The table below lists the band gaps of 8 crystals of three elements, calculated with HSE06 in VASP 6.6.1. All structures had first been relaxed with a separate method, PBEsol. Mean atomic masses were taken from the formulas, not from the calculations.

| crystal | mean atomic mass (u) | band gap (eV) |
|---|---|---|
| ScPO4 (I4_1/amd) | 23.32 | 6.79 |
| Si3SnO8 (Immm) | 27.58 | 5.36 |
| Ti3SnO8 (P3m1) | 32.53 | 5.12 |
| TiGe3O8 (C2/m) | 32.81 | 3.53 |
| InAlN2 (Cm) | 42.45 | 2.68 |
| NaNbSe2 (P6_3/mmc) | 68.46 | 0.98 |
| Pb3IF5 (Cmc2_1) | 93.72 | 4.08 |
| GaInSb2 (P3m1) | 107.02 | 0.17 |

Where the mean atomic mass is higher, the band gap is usually smaller. InAlN2 and Pb3IF5 break the rule: Pb3IF5 has a higher mean atomic mass (93.72 u against 42.45 u) and still a larger band gap (4.08 eV against 2.68 eV). Mean band gap: 5.20 eV for the 4 crystals that contain oxygen, 1.98 eV for all others. The largest band gap in the table belongs to ScPO4 (6.79 eV), the smallest to GaInSb2 (0.17 eV).